**Summary of volume per atom and formation energy for crystals of space group I4/mmm that contain oxygen**

For 13 crystals of space group I4/mmm that contain oxygen we calculated the volume per atom and formation energy with MACE-MPA-0+D3(BJ) in MACE. The values are set out in the following table. The mean atomic mass is derived from the formula, not from the calculations.

\begin{tabular}{lrrr}
\hline
crystal & mean atomic mass (u) & volume per atom (Å³) & formation energy (eV/atom) \\
\hline
NaAgO & 49 & 17.38 & -0.90 \\
LiAgO & 44 & 13.22 & -1.13 \\
K2HgO2 & 62 & 21.67 & -1.25 \\
LiCuO & 29 & 11.33 & -1.29 \\
Ca4Bi2O & 85 & 26.13 & -1.63 \\
Ca4Sb2O & 60 & 25.06 & -1.75 \\
Ca4As2O & 47 & 22.37 & -1.84 \\
Sr2PbO4 & 64 & 16.35 & -2.22 \\
Ba3In2O6 & 67 & 17.71 & -2.37 \\
Mg3Zn2O5 & 28 & 9.62 & -2.37 \\
AlO & 21 & 12.35 & -2.53 \\
La2Ti3Ag2O10 & 47 & 12.54 & -2.86 \\
HfTi2O6 & 41 & 9.72 & -3.23 \\
\hline
\end{tabular}

A larger volume per atom tends to go with a higher mean atomic mass, although not in every case. This does not hold for every pair. Ca4As2O has the larger volume per atom (22.37 Å³ against 16.35 Å³ for Sr2PbO4), yet its mean atomic mass is lower: 47 u against 64 u. Ca4Sb2O and Ba3In2O6 should be flagged as well. In spite of the larger volume per atom of Ca4Sb2O (25.06 Å³, compared with 17.71 Å³ for Ba3In2O6), the mean atomic mass of Ca4Sb2O is lower, at 60 u against 67 u.